Point defects in crystals that contain copper, calculated defect formation energy and density of states near the Fermi level

The defect formation energy and density of states near the Fermi level of 12 point defects in crystals that contain copper were calculated with PBEsol, using Quantum ESPRESSO, and are given in the table.

```
crystal      crystal structure                                                                        defect  defect formation energy (eV)  DOS within 0.4 eV of the Fermi level (states/eV per atom)
Ta6NbCu2Ru5                 Pm                            Ru-on-Cu antisite (13-fold site), cell of 28 atoms                         -0.91                                                       0.64
Cu3Au                    P-6m2                           Au-on-Cu antisite (next to 12 Cu), cell of 36 atoms                         -0.21                                                       0.32
Al7Cu                     C2/m                             Cu-on-Al antisite (site 2 of 4), cell of 32 atoms                         -0.13                                                       0.38
Ni4CuAgSn2                R-3m                                                  Cu vacancy, cell of 31 atoms                          1.11                                                       0.55
Al3CoCu2                P4/mmm                   Co-on-Al antisite (next to 6 Al and 8 Cu), cell of 24 atoms                          0.30                                                       0.43
CaCuO2                  P4/mmm                                                  Ca vacancy, cell of 31 atoms                          7.09                                                       0.31
ZrCuSiAs                P4/nmm                                           Cu-on-As antisite, cell of 32 atoms                          1.73                                                       0.24
Ba2CuO3                   Immm                                    O vacancy (next to 2 Cu), cell of 29 atoms                          2.20                                                       0.14
Ta2AlCu                   Pmmm                                              O interstitial, cell of 33 atoms                         -1.93                                                       0.51
MgCuSb                   I-4m2  Cu-on-Sb antisite, −1.5% biaxial strain in the (001) plane, cell of 24 atoms                          1.62                                                       0.19
SrCaCu2O4               P4/mmm                                                  Ca vacancy, cell of 31 atoms                          7.53                                                       0.33
Al8Cu3Pt                  C222                             Al-on-Cu antisite (site 2 of 3), cell of 36 atoms                          0.77                                                       0.36
```

Density of states near the Fermi level spans from 0.14 states/eV per atom for the O vacancy in Ba2CuO3 to 0.64 states/eV per atom for the Ru-on-Cu antisite in Ta6NbCu2Ru5. A higher density of states near the Fermi level generally goes with a lower defect formation energy here, though not in every case.

One exception: the density of states near the Fermi level of the Cu vacancy in Ni4CuAgSn2 is higher than that of the Au-on-Cu antisite in Cu3Au, 0.55 states/eV per atom against 0.32 states/eV per atom, yet its defect formation energy, 1.11 eV, is higher than -0.21 eV. Mean density of states near the Fermi level: 0.26 states/eV per atom for the 3 crystals that contain oxygen, 0.40 states/eV per atom for the others. The defect energies are for neutral defects, with atoms exchanged with the pure elements.